Density, mean nearest-neighbour distance, formation energy and band gap for a set of crystals of four elements

This table gives calculated values of the density, mean nearest-neighbour distance, formation energy and band gap for 13 crystals of four elements. The calculations used r2SCAN as implemented in the unnamed plane-wave code.

| crystal | structure | density (g/cm³) | mean nearest-neighbour distance (Å) | formation energy (eV/atom) | band gap (eV) |
|---|---|---|---|---|---|
| NbVCO | P3m1 | 7.10 | 2.120 | -1.29 | 0.00 |
| Y2SiSnO7 | Cm | 4.60 | 1.844 | -3.07 | 4.42 |
| AlInSbP | P3m1 | 4.48 | 2.564 | -0.26 | 0.00 |
| In5Bi2AsP2 | Cm | 6.08 | 2.648 | -0.21 | 0.00 |
| HfTiPb2O6 | I4mm | 9.15 | 2.051 | -2.64 | 2.64 |
| HfCd2SnO6 | C2/m | 8.25 | 2.083 | -2.19 | 2.45 |
| TaVMoC3 | P3m1 | 9.91 | 2.152 | -0.39 | 0.00 |
| SrTi2PbO6 | P4/mmm | 6.70 | 2.118 | -2.99 | 2.30 |
| Bi4IBr3O4 | Pm | 7.47 | 2.472 | -1.17 | 2.58 |
| MgGeSbN | P3m1 | 4.67 | 2.121 | -0.21 | 0.23 |
| ZrSi4GeN8 | Pm | 3.92 | 1.759 | -1.05 | 3.00 |
| NbCr2CN2 | P3m1 | 7.21 | 2.062 | -0.43 | 0.00 |
| TiNi6Ir2Si3 | Pm | 10.20 | 2.346 | -0.53 | 0.00 |

A similar mean nearest-neighbour distance does not guarantee a similar band gap. HfCd2SnO6 (2.083 Å) and NbCr2CN2 (2.062 Å) are close in mean nearest-neighbour distance, yet their band gap is 2.45 eV and 0.00 eV. There is a tendency for the band gap to be smaller where the mean nearest-neighbour distance is larger.

One counterexample is Bi4IBr3O4, whose mean nearest-neighbour distance of 2.472 Å is larger than that of NbCr2CN2 (2.062 Å), although its band gap, 2.58 eV, is larger than the 0.00 eV of NbCr2CN2. A mean band gap of 2.40 eV is found for the 6 crystals that contain oxygen, against 0.46 eV for all other entries.